### Volume per atom and density of crystals that contain iron

For 8 crystals that contain iron, the volume per atom and density given here were calculated with MACE-MPA-0, using MACE. While the other quantities are calculated, the mean atomic mass is fixed by the chemical formula.

<table>
<tr><th>crystal</th><th>volume per atom (Å³)</th><th>mean atomic mass (u)</th><th>density (g/cm³)</th></tr>
<tr><td>MnFePt2 (P4/mmm)</td><td>14.351</td><td>125</td><td>14.49</td></tr>
<tr><td>Fe6CoPt (P4/mmm)</td><td>12.438</td><td>74</td><td>9.83</td></tr>
<tr><td>FeAs2 (Pnnm)</td><td>14.886</td><td>69</td><td>7.65</td></tr>
<tr><td>FeRuBi2O6 (Pmm2)</td><td>14.616</td><td>67</td><td>7.62</td></tr>
<tr><td>Fe3Co3Ni2Pd (P31m)</td><td>11.912</td><td>63</td><td>8.80</td></tr>
<tr><td>Fe3Ge (Fm-3m)</td><td>11.983</td><td>60</td><td>8.32</td></tr>
<tr><td>Al3FeCo2Ni2 (I4mm)</td><td>11.858</td><td>47</td><td>6.51</td></tr>
<tr><td>Fe3P2O10 (C2/m)</td><td>11.876</td><td>26</td><td>3.63</td></tr>
</table>

- A tendency can be seen for the volume per atom to be larger in those crystals whose mean atomic mass is higher.
- MnFePt2 and FeAs2 illustrate that the relation is not strict: MnFePt2 has the higher mean atomic mass of the two (125 u against 69 u), yet the smaller volume per atom (14.351 Å³ against 14.886 Å³).
- A further exception is Fe6CoPt, whose mean atomic mass is higher than that of FeRuBi2O6 (74 u against 67 u), yet whose volume per atom, at 12.438 Å³, is smaller than the 14.616 Å³ found for FeRuBi2O6.
- Among the crystals listed, FeAs2 has the largest volume per atom, at 14.886 Å³, and Al3FeCo2Ni2 the smallest, at 11.858 Å³.
- Of the crystals listed, 3 contain cobalt. Their volume per atom averages 12.069 Å³, while the remaining crystals average 13.542 Å³.

It should be kept in mind that calculations of this type say nothing about whether all of these crystals can be made. Some exist only on paper.